Listing of c-axis phonon-limited electron mobility at 300 K, bulk modulus and basal-plane phonon-limited hole mobility at 300 K for crystals of space group I-4m2

We calculate c-axis phonon-limited electron mobility at 300 K, bulk modulus and basal-plane phonon-limited hole mobility at 300 K for 8 crystals of space group I-4m2 with r2SCAN, using VASP 6.6.1, and list them below. For the mobility, the bands were fitted to HSE06 in VASP, and the electron–phonon couplings come from a GGA in Quantum ESPRESSO.

```
crystal    c-axis phonon-limited electron mobility at 300 K (cm²/(V s))  bulk modulus (GPa)  basal-plane phonon-limited hole mobility at 300 K (cm²/(V s))
AlGa2Sb3                                                          12121               54.77                                                            766
Al2GaSb3                                                           3177               55.23                                                            597
AlIn2AsP2                                                          2141               72.13                                                            351
AlGa2As3                                                           4707               74.11                                                            311
Al2GaAs3                                                            388               75.15                                                            245
AlGa2P3                                                             342               88.25                                                            182
Al2GaP3                                                             491               90.04                                                            140
Al3As2N                                                            1879              100.83                                                            296
```

- Of all entries, Al3As2N has the highest bulk modulus, 100.83 GPa, and AlGa2Sb3 the lowest, 54.77 GPa.
- Crystals with a higher basal-plane phonon-limited hole mobility at 300 K tend to have a lower bulk modulus.
- Exceptions exist, among them Al3As2N and AlGa2P3. The basal-plane phonon-limited hole mobility at 300 K of Al3As2N is higher (296 cm²/(V s) versus 182 cm²/(V s)), while its bulk modulus is higher (100.83 GPa versus 88.25 GPa).
- Down one group, the bulk modulus falls at each step: AlGa2P3 88.25 GPa, AlGa2As3 74.11 GPa, AlGa2Sb3 54.77 GPa.